## Survey of crystals of the Cu3Au type: lattice parameter a, density and density of states near the Fermi level

This table gives calculated lattice parameter a, density and density of states near the Fermi level for 16 crystals of the Cu3Au type. The method is PBE, and the program is VASP. The column of mean atomic masses is derived from the formulas rather than computed. With PBE, calculated volumes usually exceed measured ones a little. The densities are correspondingly slightly low.

```
crystal  a (Å)  mean atomic mass (u)  density (g/cm³)  DOS within 0.2 eV of the Fermi level (states/eV per atom)
Fe3Co    3.597                    57             8.08                                                       1.31
Co3Ir    3.625                    92            12.87                                                       1.50
MnZn3    3.822                    63             7.47                                                       0.58
AlPd3    3.904                    87             9.67                                                       0.80
TaMo3    4.060                   117            11.63                                                       1.54
Li3In    4.231                    34             2.97                                                       0.44
Cd3Pd    4.260                   111             9.52                                                       0.32
AgAs3    4.269                    83             7.10                                                       0.63
Ag3Sb    4.291                   111             9.36                                                       0.30
Ag3Bi    4.382                   133            10.51                                                       0.31
Sc3Tl    4.537                    85             6.03                                                       2.02
CeSn3    4.719                   124             7.84                                                       1.44
Ce3Sn    4.800                   135             8.09                                                       2.97
AgBi3    4.873                   184            10.54                                                       0.75
CaTl3    4.896                   163             9.24                                                       0.61
La3Ga    4.946                   122             6.68                                                       1.35
```

La3Ga has the largest lattice parameter a in the table, 4.946 Å, and Fe3Co has the smallest, at 3.597 Å. The mean atomic mass and the lattice parameter a tend to rise together: a higher mean atomic mass usually comes with a larger lattice parameter a. TaMo3 and Sc3Tl go against the tendency. With 117 u against 85 u, the mean atomic mass of TaMo3 is higher, while its lattice parameter a, 4.060 Å, is smaller than that of Sc3Tl, 4.537 Å. Co3Ir and Li3In also break the trend. The mean atomic mass of Co3Ir is higher (92 u vs. 34 u), but its lattice parameter a is smaller (3.625 Å vs. 4.231 Å).